The table lists the change in volume per atom, substitution energy and distance to the site's neighbours of 8 zinc-doped crystals, calculated with LDA in VASP.

| crystal | crystal structure | defect | change in volume (%) | substitution energy (eV) | mean distance to neighbours (Å) |
|---|---|---|---|---|---|
| Ti4AlInC2 | P-6m2 | Zn-doped, cell of 32 atoms | -0.1 | 0.769 | 2.9453 |
| AgI | rock salt | Zn-doped, cell of 32 atoms | -0.6 | 0.020 | 2.9018 |
| NiPtSi2 | Pmn2_1 | Zn-doped, cell of 32 atoms | 1.6 | 1.984 | 2.6366 |
| TiAlRu2 | Heusler | Zn-doped, cell of 32 atoms | -0.1 | 1.734 | 2.6022 |
| Al2SbAs | R3m | Zn-doped, cell of 28 atoms | -0.8 | 0.658 | 2.5029 |
| AlNi | CsCl type | Zn-doped, cell of 32 atoms | -0.2 | 0.797 | 2.4758 |
| Al2O3 | R-3 | Zn-doped, cell of 40 atoms | 1.4 | 6.508 | 2.0035 |
| Sr2CuO4 | I4/mmm | Zn-doped, cell of 35 atoms | 0.9 | -0.564 | 1.9595 |

Zn-doped Ti4AlInC2 has the largest distance to the site's neighbours in the table (2.9453 Å), and Zn-doped Sr2CuO4 has the smallest (1.9595 Å). Distance to the site's neighbours and change in volume per atom show no clear relation in this table.

The pure elements serve as the reservoir for exchanged atoms, and every defect is neutral.